### Formation energy and mean nearest-neighbour distance of crystals of space group Pmm2

The table covers 9 crystals of space group Pmm2. Their formation energy and mean nearest-neighbour distance were not measured but calculated, using PBEsol as implemented in GPAW. No calculation was needed for the mean atomic mass, which followed from the formula.

| crystal | mean atomic mass (u) | formation energy (eV/atom) | mean nearest-neighbour distance (Å) |
|---|---|---|---|
| ZrHf2GeO8 | 54 | −2.94 | 2.01 |
| ZnCdSnO3 | 57 | −1.10 | 2.02 |
| ZrHf2SnO8 | 58 | −3.04 | 2.05 |
| Ge7Pb | 89 | 0.09 | 2.50 |
| Ti2Ta2Si3Ge | 77 | −0.43 | 2.56 |
| In4SbAs2P | 95 | −0.16 | 2.61 |
| NiAg3 | 96 | 0.19 | 2.73 |
| NiAg5Sn2 | 104 | −0.01 | 2.80 |
| Cd3Pt3Pb2 | 167 | −0.07 | 2.81 |

The highest formation energy in the table belonged to NiAg3 (0.19 eV/atom), the lowest to ZrHf2SnO8 (−3.04 eV/atom). In most pairs of crystals, the one with the higher formation energy also had the higher mean atomic mass. Ge7Pb and Cd3Pt3Pb2 did not fit this. The formation energy of Ge7Pb was higher (0.09 eV/atom against −0.07 eV/atom), but its mean atomic mass, 89 u, was lower than the 167 u of Cd3Pt3Pb2. The 3 crystals that contain oxygen averaged −2.36 eV/atom in formation energy, while all other crystals averaged −0.07 eV/atom.